## Calculated electron affinity and minimum direct gap for films with (010) faces

The following table contains calculated values: the electron affinity and minimum direct gap of 8 films with (010) faces, obtained with PBEsol in VASP 6.6.1. Structural relaxation was carried out beforehand, with r2SCAN.

| crystal | crystal structure | film | electron affinity (eV) | minimum direct gap (eV) |
|---|---|---|---|---|
| HfTiS4(010) | Pc | 18.6 Å | 5.35 | 0.784 |
| Al2GaAs3(010) | Imm2 | 6.1 Å | 4.88 | 0.697 |
| B4PN3(010) | Cm | 6.8 Å | 4.57 | 1.703 |
| Al6SbAs3P2(010) | Cm | 18.2 Å | 3.85 | 1.376 |
| Pb5Se2S3(010) | Immm | 9.2 Å | 3.69 | 0.864 |
| AlBN2(010) | Pmc2_1 | 20.1 Å | 3.13 | 2.257 |
| Sc2InN3(010) | Immm | 9.2 Å | 2.97 | 1.307 |
| CaCl2(010) | Pnnm | 6.5 Å | 2.43 | 5.374 |

In general, a larger minimum direct gap goes together with a smaller electron affinity. B4PN3(010) and Pb5Se2S3(010) form an exception: with minimum direct gap values of 1.703 eV and 0.864 eV, the electron affinity of B4PN3(010) (4.57 eV) is larger than that of Pb5Se2S3(010) (3.69 eV). Of the crystals listed, CaCl2(010) has the largest minimum direct gap, 5.374 eV, and Al2GaAs3(010) the smallest, 0.697 eV.